### Formation energy and minimum optical phonon frequency for a set of crystals of space group Pmm2

For 16 crystals of space group Pmm2, the formation energy and minimum optical phonon frequency were calculated with rVV10, using the unnamed code, and are given in the following table.

\begin{tabular}{lrr}
\hline
crystal & formation energy (eV/atom) & min. optical phonon at Γ (cm⁻¹) \\
\hline
Cd4Te2SeS & -0.370 & 29.7 \\
AlGaB2N4 & -0.694 & 28.1 \\
Ba2TaBiO6 & -2.644 & 23.5 \\
WMo3Te8 & -0.128 & 22.3 \\
PtMo3Te8 & -0.096 & 20.9 \\
Mo3SnTe8 & -0.029 & -46.8 \\
WTe3O12 & -0.997 & -54.5 \\
Sr2TaBiO6 & -2.612 & -60.8 \\
Sr2NbBiO6 & -2.560 & -64.5 \\
TaPb2BiO6 & -1.860 & -127.6 \\
NbPb2BiO6 & -1.812 & -127.7 \\
Ba2NbBiO6 & -2.593 & -136.0 \\
TaSn2BiO6 & -1.833 & -165.1 \\
NbSn2BiO6 & -1.788 & -167.3 \\
AlGaB2Sb4 & 0.686 & -228.9 \\
GaB3As2N2 & 0.144 & -256.6 \\
\hline
\end{tabular}

For the crystals in the table, the minimum optical phonon frequency does not follow the formation energy in any evident way.

Negative values among the phonon frequencies in the table stand for imaginary frequencies, and these mark the structure as unstable in its present form. The calculations do not show which of these crystals can actually be prepared. Some have been described only theoretically.